### Table: volumes per atom, crystals that contain titanium

Calculated volumes per atom for 11 crystals that contain titanium (LDA, VASP). The mean atomic mass is not a calculated result but follows from the formula.

| crystal | volume per atom (Å³) | mean atomic mass (u) |
|---|---|---|
| Ti3Nb (Cu3Au type) | 16.4 | 59 |
| Ti3Pt (Pm-3n) | 15.0 | 85 |
| Sr2Ti (CdI2 type) | 32.2 | 74 |
| TiO2 (CdI2 type) | 11.2 | 27 |
| TiTe (rock salt) | 21.0 | 88 |
| TiAs (P6_3/mmc) | 16.4 | 61 |
| TiSi2 (Fddd) | 13.5 | 35 |
| TiSi2 (Immm) | 13.5 | 35 |
| TiTe2 (fluorite) | 25.2 | 101 |
| LiTi3 (Cu3Au type) | 15.2 | 38 |
| TiPd3 (Cu3Au type) | 14.1 | 92 |

Where the volume per atom is larger, the mean atomic mass tends to be higher as well. Compare Ti3Nb with TiPd3: Ti3Nb has the larger volume per atom (16.4 Å³ against 14.1 Å³) but the lower mean atomic mass (59 u against 92 u).

Sr2Ti and TiTe also go against the trend. Sr2Ti has the larger volume per atom (32.2 Å³ against 21.0 Å³), yet its mean atomic mass is lower (74 u against 88 u). The largest volume per atom in the table is that of Sr2Ti (32.2 Å³), the smallest that of TiO2 (11.2 Å³). Similar volume per atom, different mean atomic mass: Ti3Pt has 15.0 Å³ and 85 u, LiTi3 has 15.2 Å³ and 38 u.